## Survey of films with (100) faces with respect to surface energy, electron affinity, ionisation energy and minimum direct gap

This section reports calculated surface energy, electron affinity, ionisation energy and minimum direct gap for 14 films with (100) faces. All values were obtained with PBE as implemented in VASP.

| crystal | crystal structure | film | surface energy (J/m²) | electron affinity (eV) | ionisation energy (eV) | minimum direct gap (eV) |
|---|---|---|---|---|---|---|
| Si3GeC2(100) | Imm2 | 6.5 Å | 1.4 | 4.7 | 5.071 | 0.6 |
| CdHg4Te5(100) | I-4m2 | 7.1 Å | 0.2 | 4.2 | 4.983 | 0.7 |
| GaInN2(100) | Pmn2_1 | 10.2 Å | 1.2 | 4.7 | 5.449 | 0.8 |
| In4SeS5(100) | C2 | 9.7 Å | 0.3 | 5.2 | 5.991 | 0.9 |
| Cd2HgTe3(100) | I-4m2 | 7.1 Å | 0.2 | 4.0 | 5.168 | 1.1 |
| GaAlAs2(100) | P-4m2 | 10.2 Å | 0.6 | 4.3 | 5.102 | 1.3 |
| CaPbO2(100) | Pmma | 9.8 Å | 0.3 | 2.1 | 3.388 | 1.3 |
| Al2InAs2P(100) | Imm2 | 8.2 Å | 0.6 | 4.1 | 5.300 | 1.6 |
| GeO2(100) | Pbcn | 8.8 Å | 1.3 | 6.7 | 8.363 | 1.8 |
| ZnCd2Se3(100) | I-4m2 | 4.3 Å | 0.2 | 3.8 | 5.697 | 1.9 |
| MgSiN2(100) | Pna2_1 | 5.3 Å | 1.7 | 2.5 | 4.821 | 2.3 |
| Cs2CdCl4(100) | I4/mmm | 13.4 Å | 0.1 | 3.0 | 5.991 | 3.3 |
| SrZrO3(100) | Pnma | 8.8 Å | 1.1 | 2.2 | 5.748 | 3.5 |
| ZrHfO4(100) | Pmmn | 7.2 Å | 0.9 | 2.4 | 5.948 | 3.6 |

Of the crystals in the table, MgSiN2(100) has the highest surface energy at 1.7 J/m², and Cs2CdCl4(100) the lowest at 0.1 J/m². Sorting the crystals by surface energy does not bring out any consistent trend in the electron affinity. For the 4 crystals that contain cadmium, the surface energy averages 0.2 J/m². The corresponding figure for the other crystals is 0.9 J/m².